## On the minimum optical phonon frequency, Debye temperature, Poisson's ratio and elastic constant C13 of crystals that contain iron

The following table gives calculated values of the minimum optical phonon frequency, Debye temperature, Poisson's ratio and elastic constant C13 for 10 crystals that contain iron. All calculations were carried out with PET-OMat-S in UPET 0.3.1.

| crystal | structure | min. optical phonon at Γ (cm⁻¹) | elastic Debye temperature (K) | Poisson's ratio | C13 (GPa) |
|---|---|---|---|---|---|
| LaFe2BiO6 | R3 | 91.69 | 416.74 | 0.28 | 61.88 |
| Al3Fe4 | I4/mmm | 129.03 | 473.26 | 0.27 | 104.61 |
| Al2FeRuO6 | R3 | 166.48 | 643.75 | 0.29 | 106.59 |
| Hf6FeTeS | P-6 | 67.88 | 258.18 | 0.30 | 87.38 |
| FeRu6Sb | P4/mmm | 83.16 | 403.82 | 0.29 | 158.88 |
| TaFePb2O6 | P4/mmm | -89.63 | 406.26 | 0.29 | 97.70 |
| MnFe3Pd2Pt2 | P4mm | 56.33 | 333.06 | 0.30 | 129.02 |
| Fe3RuSi4 | R3 | 182.32 | 606.71 | 0.26 | 122.49 |
| MnFe6CoPt2 | P4mm | 56.95 | 372.07 | 0.32 | 152.14 |
| Ta2GaFe3 | P6_3/mmc | 60.05 | 378.21 | 0.30 | 113.17 |

In most cases, a crystal with a higher Debye temperature than another also had a higher minimum optical phonon frequency. This did not hold for TaFePb2O6 and Hf6FeTeS. The Debye temperature of TaFePb2O6 was higher (406.26 K against 258.18 K), while its minimum optical phonon frequency was lower (-89.63 cm⁻¹ against 67.88 cm⁻¹). The 3 crystals that contain ruthenium had a mean minimum optical phonon frequency of 143.99 cm⁻¹, the others one of 53.19 cm⁻¹. Some frequencies in the table carried a minus sign. These denoted imaginary modes, which indicated that the structure could not remain stable in this form.